This record gives calculated distance to the site's neighbours and maximum gap near the Fermi level for 8 point defects in crystals that contain arsenic. The calculations were run in the unnamed plane-wave code with r2SCAN.

```
crystal      crystal structure                      defect  mean distance to neighbours (Å)  max. gap near the Fermi level (eV)
Mg2AsN3                 Cmc2_1   P-doped, cell of 48 atoms                             2.15                               2.759
Mg2BiAsO6                 Cmcm                     4.17% P                             2.19                               1.654
GaAlAs2                 Pmn2_1  Si-doped, cell of 32 atoms                             2.41                               1.577
Al4Ga2As3P3               P3m1  Be-doped, cell of 48 atoms                             2.26                               1.532
Al4Ga4As5P3                 Pm  Cd-doped, cell of 32 atoms                             2.55                               1.416
In6AsP5                   C222  Mg-doped, cell of 24 atoms                             2.54                               0.996
GaIn2AsP2                   Cc                    8.33% Sn                             2.62                               0.782
Ga7SbAs3P3                Imm2  Sn-doped, cell of 28 atoms                             2.58                               0.581
```

- The distance to the site's neighbours ranged from 2.15 Å for P-doped Mg2AsN3 to 2.62 Å for GaIn2AsP2 with 8.33% Sn.
- As a rule, where the maximum gap near the Fermi level was larger, the distance to the site's neighbours was smaller.
- Si-doped GaAlAs2 and Be-doped Al4Ga2As3P3 went against this trend. Si-doped GaAlAs2 had the larger maximum gap near the Fermi level of the two (1.577 eV against 1.532 eV), yet its distance to the site's neighbours was larger: 2.41 Å against 2.26 Å.
- The mean distance to the site's neighbours was 2.51 Å among the 5 crystals that contain phosphorus and 2.25 Å among the rest.